### Computed mean nearest-neighbour distance, maximum atomic spin moment, longitudinal speed of sound and Poisson's ratio of crystals that contain chromium

The following table holds the mean nearest-neighbour distance, maximum atomic spin moment, longitudinal speed of sound and Poisson's ratio of 6 crystals that contain chromium. Each value was obtained from an LDA calculation in the unnamed code.

\begin{tabular}{lrrrrr}
\hline
crystal & structure & mean nearest-neighbour distance (Å) & max. spin moment of an atom (μB) & longitudinal speed of sound (km/s) & Poisson's ratio \\
\hline
NaCrO2 & C2/m & 2.0514 & 2.20 & 7.49 & 0.246 \\
LiCrO2 & C2/m & 1.9707 & 2.09 & 7.53 & 0.249 \\
Cr2Pd3Pt3 & Fmmm & 2.6945 & 2.52 & 5.18 & 0.310 \\
Cr2Pd5Pt & I4/mmm & 2.6850 & 2.51 & 5.41 & 0.312 \\
CrN & rock salt & 1.9951 & 1.10 & 8.50 & 0.346 \\
CrAuO2 & C2/m & 1.9825 & 2.14 & 5.11 & 0.366 \\
\hline
\end{tabular}

At 8.50 km/s, the longitudinal speed of sound of CrN is the highest in the table. At the other end stands CrAuO2, with 5.11 km/s. The maximum atomic spin moment mostly falls as the longitudinal speed of sound rises. The tendency does not hold for Cr2Pd5Pt and CrAuO2. Although the longitudinal speed of sound is higher for Cr2Pd5Pt, at 5.41 km/s compared with 5.11 km/s, its maximum atomic spin moment of 2.51 μB is larger than the 2.14 μB of CrAuO2.